## Status of the density of states near the Fermi level and work function calculations for films that contain lanthanum

This report covers 12 films that contain lanthanum. For each of them I calculated the density of states near the Fermi level and work function with PBE in SIESTA, and the table gives the values. The crystal structures used here had already been relaxed with PBEsol before I ran these calculations.

| crystal | crystal structure | film | DOS within 0.2 eV of the Fermi level (states/eV per atom) | work function (eV) |
|---|---|---|---|---|
| LaSe(110) | rock salt | 17.0 Å | 0.65 | 2.2 |
| LaIrSi3(100) | I4mm | 6.4 Å | 0.37 | 3.8 |
| La2Sb(100) | I4/mmm | 6.9 Å | 1.46 | 2.1 |
| SrLaPd4As4(010) | C2/m | 6.5 Å | 0.49 | 3.7 |
| LaY(0001) | – | 11 Å, La at the surface | 1.75 | 2.3 |
| LaNiBP(100) | P4/nmm | 10.1 Å | 0.43 | 3.1 |
| LaYSb2(001) | – | 12 Å, La at the surface | 0.16 | 3.5 |
| LaMn2Ge2(101) | I4/mmm | 7.5 Å | 0.74 | 4.2 |
| La3H4Br2(111) | – | 10 Å, Br at the surface | 0.27 | 4.3 |
| LaAu(110) | CsCl type | 5.3 Å | 1.14 | 2.0 |
| LaIrP(110) | I4_1md | 7.3 Å | 0.48 | 3.2 |
| NaLaZn2Ag2(010) | Cm | 7.0 Å | 0.58 | 2.9 |

Broadly, a crystal with a higher density of states near the Fermi level has a smaller work function in these results. The trend does not hold for LaMn2Ge2(101) and LaNiBP(100). Although the density of states near the Fermi level of LaMn2Ge2(101) is higher (0.74 states/eV per atom compared with 0.43 states/eV per atom), its work function of 4.2 eV is larger than the 3.1 eV of LaNiBP(100). Among these results, LaAu(110) has the smallest work function (2.0 eV) and La3H4Br2(111) the largest work function (4.3 eV).